Maximum lasting d-shell moment and Sommerfeld coefficient for crystals that contain nickel

The data cover 7 crystals that contain nickel. Their maximum lasting d-shell moment and Sommerfeld coefficient were computed in w2dynamics at the PBEsol+DMFT level. The crystal structures had been relaxed with r2SCAN before these calculations. The DMFT results are for the paramagnetic state at 600 K.

```json
[
  {"crystal": "NbNi4P2", "structure": "P4_2/mnm", "max. lasting moment of a d shell (μB)": 0.13, "Sommerfeld coefficient γ (mJ/(K²·mol of atoms))": 1.890},
  {"crystal": "Al7CoNi4Pt2", "structure": "Pm", "max. lasting moment of a d shell (μB)": 0.34, "Sommerfeld coefficient γ (mJ/(K²·mol of atoms))": 1.407},
  {"crystal": "Ni2Si3Ge", "structure": "Pn-3m", "max. lasting moment of a d shell (μB)": 0.04, "Sommerfeld coefficient γ (mJ/(K²·mol of atoms))": 0.700},
  {"crystal": "Ni4AgSn2Sb", "structure": "I4/mmm", "max. lasting moment of a d shell (μB)": 0.06, "Sommerfeld coefficient γ (mJ/(K²·mol of atoms))": 1.729},
  {"crystal": "CoNi2Pt12", "structure": "I4/m", "max. lasting moment of a d shell (μB)": 1.68, "Sommerfeld coefficient γ (mJ/(K²·mol of atoms))": 6.787},
  {"crystal": "NiPdGe2", "structure": "P2_1/m", "max. lasting moment of a d shell (μB)": 0.04, "Sommerfeld coefficient γ (mJ/(K²·mol of atoms))": 0.932},
  {"crystal": "NiCu3", "structure": "P6_3/mmc", "max. lasting moment of a d shell (μB)": 0.15, "Sommerfeld coefficient γ (mJ/(K²·mol of atoms))": 1.560}
]
```

In most cases, the crystal with the larger Sommerfeld coefficient also has the larger maximum lasting d-shell moment. Some pairs break this pattern. NbNi4P2 and Al7CoNi4Pt2 form an exception. The Sommerfeld coefficient of NbNi4P2 is 1.890 mJ/(K²·mol of atoms), against 1.407 mJ/(K²·mol of atoms) for Al7CoNi4Pt2. The maximum lasting d-shell moment of NbNi4P2 is 0.13 μB, which is smaller than the 0.34 μB of Al7CoNi4Pt2.